The following formation energy and lattice parameter a values were obtained from UPET 0.3.1 calculations with PET-OMAD-S. The set comprised 15 crystals of space group Pmmm that contain sulfur. The mean atomic mass column was taken from the formula, not from the calculations.

```
crystal	mean atomic mass (u)	formation energy (eV/atom)	a (Å)
LiGaS2	35	-0.63	3.388
HfTi2SiS8	47	-1.07	3.405
Ge4Se3S	70	-0.24	3.889
Ge4TeSeS2	70	-0.16	3.922
Mg2Sn2TeSe2S	75	-0.73	4.050
Cd4Se3S	90	-0.48	3.940
Cd4TeSeS2	90	-0.40	3.974
Ba2AuSbS4	90	-0.94	4.202
Ge8Te7S	94	-0.10	4.127
Pt3PbS4	115	-0.34	3.463
Sn8Te7S	117	-0.30	4.394
Hg4TeSeS2	134	-0.05	3.987
Hg6Te3SeS2	144	-0.03	4.091
Pb6Te3SeS2	147	-0.40	4.402
Pb8Te7S	161	-0.38	4.508
```

As a rule, where the mean atomic mass was higher, the lattice parameter a was larger too. Pt3PbS4 and Mg2Sn2TeSe2S went against this trend. Pt3PbS4 had the higher mean atomic mass of the two (115 u against 75 u), yet its lattice parameter a was smaller: 3.463 Å against 4.050 Å.

Of the entries, 9 contain tellurium. Their mean lattice parameter a was 4.162 Å, against 3.715 Å for the others. Down the series Ge8Te7S 4.127 Å, Sn8Te7S 4.394 Å, Pb8Te7S 4.508 Å, only one element changed, and the lattice parameter a went up with each step. A pair with almost equal mean atomic mass but distinct lattice parameter a was Pt3PbS4 and Sn8Te7S: 115 u and 117 u, against 3.463 Å and 4.394 Å.